**Films with (010) faces that contain silicon: mean nearest-neighbour distance and work function**

Calculations with WC in SIESTA 5.4.2 gave the mean nearest-neighbour distance and work function of 7 films with (010) faces that contain silicon, which are collected in the table.

```
crystal            crystal structure                     film  mean nearest-neighbour distance (Å)  work function (eV)
Si3Sn3S2O10(010)                   –   10 Å, S at the surface                                 1.90                 5.5
Si3Sn3Se2O10(010)                  –  10 Å, Se at the surface                                 1.91                 5.4
Pt2Si(010)                      Pnma                    7.3 Å                                 2.42                 4.9
NiPtSi2(010)                  Pmn2_1                   10.8 Å                                 2.34                 4.8
CoNiSi2(010)                  Pmn2_1                   15.4 Å                                 2.27                 4.8
W3Mo2Si10(010)                  Fmmm                    7.8 Å                                 2.55                 4.4
TiPdSi2(010)                  P2_1/m                    5.3 Å                                 2.44                 4.4
```

In general, the mean nearest-neighbour distance is smaller where the work function is larger. One departure from this concerns Pt2Si(010) and CoNiSi2(010). Although the work function of Pt2Si(010) is larger, at 4.9 eV against 4.8 eV, its mean nearest-neighbour distance is larger, at 2.42 Å against 2.27 Å.